Here we look at 8 crystals with the hcp structure. Their lattice parameter c, volume per atom and density of states near the Fermi level were calculated with PBEsol, using SIESTA 5.4.2, and are given in the table.

```
crystal  c (Å)  volume per atom (Å³)  DOS within 0.2 eV of the Fermi level (states/eV per atom)
Pb       5.870                  30.4                                                        0.6
Ta       5.088                  18.0                                                        1.2
W        4.895                  16.1                                                        1.0
Ag       4.721                  17.0                                                        0.3
Al       4.691                  16.4                                                        0.4
Os       4.316                  13.9                                                        0.6
Cu       4.112                  11.2                                                        0.3
Co       3.968                  10.4                                                        0.8
```

Most of the time, the crystals whose lattice parameter c is larger are also the ones whose volume per atom is larger. One case that goes against this is W compared with Ag. With a lattice parameter c of 4.895 Å against 4.721 Å, W has the larger lattice parameter c, but its volume per atom of 16.1 Å³ is smaller than the 17.0 Å³ of Ag.